**Effective electron mass and effective hole mass across a set of sheets that contain sulfur**

The table lists effective electron mass and effective hole mass for 20 sheets that contain sulfur. All values were calculated with PBE+D3(BJ) in GPAW 26.7.0.

\begin{tabular}{lrrr}
\hline
crystal & form & electron mass (mₑ) & hole mass (mₑ) \\
\hline
Mo2TeS3 & 2 layers & 0.9 & 1.95 \\
WTeS & 3 layers & 0.7 & 0.47 \\
Mo4Se5S3 & single layer & 0.7 & 0.64 \\
Mo2TeSe2S & single layer & 0.6 & 0.70 \\
WSeS & 4 layers & 0.5 & 0.64 \\
ZrHfTiS6 & single layer & 0.5 & 0.22 \\
WMo2S6 & single layer & 0.4 & 0.54 \\
HfS2 & single layer & 0.4 & 0.25 \\
SnS2 & single layer & 0.4 & 0.48 \\
PtS2 & 2 layers & 0.4 & 0.49 \\
Al6Te3Se2S & single layer & 0.4 & 1.86 \\
Zr2Se3S & single layer & 0.4 & 0.18 \\
GeSnS4 & single layer & 0.3 & 0.48 \\
WS2 & single layer & 0.3 & 0.42 \\
Bi2S3 & single layer & 0.3 & 0.61 \\
BiSbS3 & single layer & 0.3 & 1.47 \\
In4TeSeS2 & single layer & 0.2 & 0.27 \\
GaInSeS & single layer & 0.2 & 0.29 \\
In3Se2S & 2 layers & 0.2 & 6.33 \\
Bi2Sb2Te4SeS & single layer & 0.1 & 0.42 \\
\hline
\end{tabular}

The effective hole mass ranges from 0.18 mₑ for Zr2Se3S to 6.33 mₑ for In3Se2S. The effective hole mass does not follow the effective electron mass in any clear way here. Averaged over the 3 crystals that contain indium, the effective hole mass is 2.30 mₑ. Averaged over the others, it is 0.70 mₑ.